The density and lattice parameter a given below for 7 crystals of the Cu3Au type that contain lead come from calculations with PET-MAD-S 1.6 in UPET.

| crystal | density (g/cm³) | a (Å) |
|---|---|---|
| AgPb3 | 10.823 | 4.8192 |
| Ca3Pb | 4.235 | 5.0449 |
| YPb3 | 10.245 | 4.8651 |
| Al3Pb | 5.946 | 4.3174 |
| AlPb3 | 9.365 | 4.8630 |
| LaPb3 | 10.421 | 4.9486 |
| NaPb3 | 9.117 | 4.8966 |

Across this set, knowing the lattice parameter a of a crystal says little about its density.